The table below lists the formation energy, mean nearest-neighbour distance and density of 18 crystals that contain sodium, calculated with PBE+D3 in CP2K.

| crystal | structure | formation energy (eV/atom) | mean nearest-neighbour distance (Å) | density (g/cm³) |
|---|---|---|---|---|
| NaAgO | P4/mmm | -0.582 | 2.395 | 5.5 |
| NaTlSb2S4 | C2/m | -0.606 | 2.727 | 5.0 |
| K2NaAlAs2 | Ibam | -0.628 | 2.881 | 2.9 |
| NaBiS2 | I4_1/amd | -0.813 | 2.830 | 5.2 |
| NaSrP | P-62m | -0.883 | 3.009 | 3.1 |
| NaInCu2O4 | Amm2 | -0.922 | 1.962 | 5.7 |
| K5NaSe3 | P-62m | -0.981 | 3.110 | 2.3 |
| NaInO | P4/mmm | -0.987 | 2.300 | 5.0 |
| Na3Li5Se4 | P-43m | -1.162 | 2.680 | 2.8 |
| KNaAgI3 | Pmm2 | -1.187 | 3.067 | 3.9 |
| NaLaBiI | P4/mmm | -1.227 | 3.257 | 5.9 |
| NaAgCl2 | R-3m | -1.250 | 2.800 | 3.8 |
| NaLaSbI | P4/mmm | -1.313 | 3.211 | 5.0 |
| NaGaH4O4 | P2/m | -1.334 | 1.211 | 2.9 |
| Na2CdCl4 | Pbam | -1.680 | 2.690 | 3.0 |
| NaAgF2 | R-3m | -1.843 | 2.371 | 5.0 |
| NaCl | rock salt | -1.993 | 2.841 | 2.1 |
| RbNa3F4 | Cmmm | -2.717 | 2.406 | 3.1 |

The largest mean nearest-neighbour distance in the table belonged to NaLaBiI, at 3.257 Å, and the smallest to NaGaH4O4, at 1.211 Å. The mean nearest-neighbour distance and the density appeared unrelated for this set. It was not determined here whether each crystal could actually be produced. Some existed only as calculated structures.